The following table holds results for 9 crystals of three elements, namely their density and mean nearest-neighbour distance. These were computed with GFN1-xTB in tblite 0.8.0. No calculation is involved in the mean atomic mass, which is obtained from the formula.

```
crystal            mean atomic mass (u)  density (g/cm³)  mean nearest-neighbour distance (Å)
HfTi6C7 (R-3m)                       39              6.5                               2.1402
Al5GaAs6 (P-4m2)                     55              4.1                               2.4225
Al2GaAs3 (Cm)                        58              4.3                               2.4284
AlGa2As3 (P6_3mc)                    65              4.7                               2.4588
Ga3As2P (P3m1)                       65              4.6                               2.4670
Si2Ge11Sn3 (Pm)                      76              4.9                               2.4877
WMoSe4 (Pmma)                        99              8.5                               2.5345
In7As2P5 (R3m)                       79              4.9                               2.5893
CdAg2I4 (I-42m)                     119              5.2                               2.8329
```

- The mean nearest-neighbour distance mostly follows the mean atomic mass, so that a higher mean atomic mass tends to come with a larger mean nearest-neighbour distance.
- In7As2P5 and WMoSe4 are one counterexample. The mean atomic mass of WMoSe4 (99 u) is higher than that of In7As2P5 (79 u), but the mean nearest-neighbour distance of WMoSe4 (2.5345 Å) is smaller than that of In7As2P5 (2.5893 Å).
- Of the crystals in the table, CdAg2I4 has the largest mean nearest-neighbour distance, at 2.8329 Å, and HfTi6C7 has the smallest, at 2.1402 Å.